The table lists the density and formation energy of 9 crystals that contain titanium, which we calculate with PBEsol in VASP 6.6.1. The mean atomic mass does not come from the calculations: it follows from the formula.

| crystal | density (g/cm³) | mean atomic mass (u) | formation energy (eV/atom) |
|---|---|---|---|
| TiVO4 (P2_1/c) | 4.503 | 27 | -2.7812 |
| ZrTi2NbSi6Ge2 (C222) | 5.490 | 49 | -0.6061 |
| Ti2NbMoSi4 (Pmm2) | 5.625 | 50 | -0.4745 |
| Zr3Ti5N4 (Amm2) | 5.864 | 47 | -1.4161 |
| Ti2PdSi2 (P4/mbm) | 5.924 | 52 | -0.8668 |
| Ti3In (Imm2) | 6.080 | 65 | -0.0788 |
| ZrTiNi2 (Heusler) | 7.324 | 64 | -0.3378 |
| Ti2Al3NiRu4 (P4mm) | 7.949 | 64 | -0.7028 |
| Ti2CuMo9 (C2/m) | 9.402 | 85 | -0.0015 |

Sorting the rows by mean atomic mass shows that the formation energy mostly grows along with it, so a higher mean atomic mass tends to mean a higher formation energy. The tendency does not hold for Ti2PdSi2 and ZrTi2NbSi6Ge2. Although Ti2PdSi2 has the higher mean atomic mass of the two, 52 u against 49 u, its formation energy of -0.8668 eV/atom is lower than the -0.6061 eV/atom of ZrTi2NbSi6Ge2.

These calculations leave open whether every crystal here can be made. Some of them exist only on paper.